The following table gives density and shear modulus for 6 crystals that contain arsenic. The values were obtained from SevenNet-0+D3(BJ) calculations performed with SevenNet 0.13.0.

| crystal | structure | density (g/cm³) | shear modulus (GPa) |
|---|---|---|---|
| Na2AsPH8O10 | Pm | 2.4 | 15.91 |
| Al8As3P5 | Pm | 2.9 | 31.52 |
| Al5As4P | R3m | 3.5 | 34.39 |
| Al6Sb3AsP2 | P31m | 3.7 | 22.39 |
| Ga8As3P5 | Pm | 4.6 | 29.60 |
| In8As3P5 | Pm | 5.1 | 23.60 |

No clear relation between density and shear modulus is evident in this table. Of all entries, the density is highest for In8As3P5, at 5.1 g/cm³, and lowest for Na2AsPH8O10, at 2.4 g/cm³.